Computed electron affinity and surface energy for films with (100) faces that contain phosphorus

We computed the electron affinity and surface energy of 9 films with (100) faces that contain phosphorus at the PBEsol level in GPAW, and the table gathers the values.

| crystal | crystal structure | film | electron affinity (eV) | surface energy (J/m²) |
|---|---|---|---|---|
| Rb4PCl(100) | Pmn2_1 | 8.0 Å | 1.901 | 0.21 |
| AgP2(100) | P2_1/c | 11.3 Å | 3.066 | 0.42 |
| In2BAsP2(100) | I-4m2 | 3.8 Å | 4.093 | 0.46 |
| In3SbP2(100) | I-4m2 | 8.6 Å | 4.049 | 0.54 |
| BPS4(100) | I-4 | 10.6 Å | 3.341 | 0.59 |
| NaZnP(100) | P4/nmm | 8.0 Å | 2.937 | 0.60 |
| Al3In2P5(100) | Imm2 | 8.0 Å | 4.171 | 0.84 |
| Al6SbAs2P3(100) | C2 | 18.0 Å | 4.566 | 0.86 |
| Al3AsP2(100) | Imm2 | 7.8 Å | 4.443 | 0.91 |

The electron affinity is largest for Al6SbAs2P3(100) (4.566 eV) and smallest for Rb4PCl(100) (1.901 eV). The electron affinity and the surface energy largely go together in this set: a larger electron affinity usually comes with a higher surface energy. In2BAsP2(100) and NaZnP(100) run against this pattern. In2BAsP2(100) has the larger electron affinity (4.093 eV vs. 2.937 eV), and still its surface energy, 0.46 J/m², is lower than the 0.60 J/m² found for NaZnP(100). The mean electron affinity is 4.393 eV among the 3 entries that contain aluminium and 3.231 eV among those that do not.